## Mean nearest-neighbour distance and surface energy of films that contain vanadium

Below are 13 films that contain vanadium. The mean nearest-neighbour distance and surface energy shown for them are CHGNet 0.3.0 results from the chgnet package.

| crystal | crystal structure | film | mean nearest-neighbour distance (Å) | surface energy (J/m²) |
|---|---|---|---|---|
| BiVO4(100) | P4/nbm | 5.6 Å | 1.835 | 0.133 |
| VP(10-10) | NiAs type | 8.1 Å | 2.354 | 0.809 |
| Li2VAlO4(100) | Pmmn | 6.0 Å | 1.869 | 0.401 |
| VPt3(111) | Cu3Au type | 8.9 Å | 2.633 | 0.849 |
| VF2(001) | rutile | 4.9 Å | 2.031 | 0.794 |
| V2ZnAl(110) | P4/mmm | 3.7 Å | 2.572 | 1.419 |
| TaVCdO6(010) | Cm | 5.5 Å | 1.840 | 0.506 |
| V2O5(010) | Pmmn | 17.5 Å | 1.728 | 0.461 |
| VSi2(0001) | P6_422 | 8.4 Å | 2.480 | 0.829 |
| MgV2O6(010) | C2/m | 5.2 Å | 1.751 | 0.232 |
| VCrP2(010) | Imm2 | 4.7 Å | 2.332 | 1.728 |
| TiVO4(100) | I-4m2 | 5.6 Å | 1.863 | 0.411 |
| Ca2VN3(001) | C2/c | 5.7 Å | 1.978 | 0.586 |

In the table, VPt3(111) has the largest mean nearest-neighbour distance. That value is 2.633 Å. At the other end sits V2O5(010), with 1.728 Å. Now compare the mean nearest-neighbour distance with the surface energy. Crystals whose mean nearest-neighbour distance is larger mostly have a higher surface energy too. This is a tendency, not a strict rule. Not every pair follows this. For BiVO4(100), the mean nearest-neighbour distance is 1.835 Å, above the 1.728 Å of V2O5(010). But the surface energy of BiVO4(100) is 0.133 J/m², which is lower than the 0.461 J/m² of V2O5(010). Likewise for Li2VAlO4(100) compared with TaVCdO6(010). The larger mean nearest-neighbour distance belongs to Li2VAlO4(100), with 1.869 Å against 1.840 Å. Its surface energy should then follow the tendency. Instead it is lower, with 0.401 J/m² against 0.506 J/m² for TaVCdO6(010). Take VP(10-10) and VCrP2(010). The mean nearest-neighbour distance barely differs, 2.354 Å versus 2.332 Å. The surface energy does differ, 0.809 J/m² versus 1.728 J/m².